The minimum direct gap and effective electron mass given here for 9 crystals that contain tantalum are computed values. They come from r2SCAN+rVV10 calculations carried out with VASP 6.6.1. Before these calculations, all structures had been relaxed with rev-vdW-DF2.

| crystal | minimum direct gap (eV) | electron mass (mₑ) |
|---|---|---|
| TaPb2SbO6 (Pmm2) | 1.30 | 0.512 |
| Ba2TaBiO6 (Pmm2) | 2.59 | 1.123 |
| TaPb2BiO6 (Pmm2) | 1.83 | 0.541 |
| TaInPb2O6 (Pmm2) | 3.13 | 0.391 |
| Sr2TaBiO6 (Pmm2) | 2.51 | 2.482 |
| ScTaPb2O6 (Pmm2) | 3.14 | 0.330 |
| TaSn2SbO6 (Amm2) | 1.45 | 0.389 |
| TaSn2BiO6 (Pmm2) | 2.00 | 0.624 |
| Ca2TaBiO6 (Pmm2) | 2.30 | 2.087 |

Of all crystals listed, ScTaPb2O6 has the largest minimum direct gap (3.14 eV). TaPb2SbO6 has the smallest minimum direct gap (1.30 eV). No clear trend links the effective electron mass to the minimum direct gap here. In the series Ca2TaBiO6 2.30 eV, Sr2TaBiO6 2.51 eV, Ba2TaBiO6 2.59 eV, one element moves down its group. The minimum direct gap rises at each step.